This exercise uses calculated data for 15 point defects in crystals that contain oxygen. The table gives defect formation energy and gap between filled and empty levels, obtained with PBE in VASP.

| crystal | crystal structure | defect | defect formation energy (eV) | gap between filled and empty levels (eV) |
|---|---|---|---|---|
| MgZnO2 | P-4m2 | Mg-on-Zn antisite, cell of 64 atoms | -2.37 | 1.962 |
| GeSn3O8 | Cmmm | H interstitial, cell of 25 atoms | 0.41 | 0.000 |
| ZrHfO4 | Pc | Li interstitial, cell of 25 atoms | 1.11 | 0.000 |
| Zn2GeSnO6 | R3 | O interstitial, cell of 41 atoms | 2.43 | 0.915 |
| Mg2ZnO3 | Immm | Li interstitial, cell of 31 atoms | 3.14 | 0.000 |
| HfGeSn2O8 | Cmm2 | O vacancy (site 3 of 4), cell of 23 atoms | 3.70 | 1.944 |
| KNbO3 | R3m | O vacancy, cell of 34 atoms | 4.72 | 0.000 |
| Ba2MnMoO6 | Fm-3m | Ba vacancy, cell of 29 atoms | 4.92 | 0.000 |
| Li2TaNbO6 | R3 | Li vacancy (site 1 of 2), cell of 39 atoms | 4.97 | 0.000 |
| ZrTi2Pb3O9 | Cmm2 | O vacancy (next to 1 Ti), cell of 29 atoms | 5.06 | 0.609 |
| MgZnAl4O8 | Cm | O vacancy (site 1 of 8), cell of 27 atoms | 6.31 | 1.845 |
| Al3GaO6 | R-3 | Al vacancy (site 2 of 2), cell of 39 atoms | 10.74 | 0.020 |
| MgMoH2O5 | P-1 | Mo vacancy, cell of 35 atoms | 10.96 | 2.254 |
| MnSiO4 | Cmmm | Si vacancy, cell of 35 atoms | 11.56 | 0.000 |
| HfSi2SnO8 | I-4m2 | Si vacancy (site 2 of 2), cell of 35 atoms | 13.85 | 0.000 |

For the Si vacancy in HfSi2SnO8 the defect formation energy is 13.85 eV, the highest value in the table. For the Mg-on-Zn antisite in MgZnO2 it is -2.37 eV, the lowest value. Sorting by the defect formation energy does not put the gap between filled and empty levels in any clear order. The two quantities appear unrelated here. The defects have no net charge. Atoms removed or added are exchanged with the pure elements.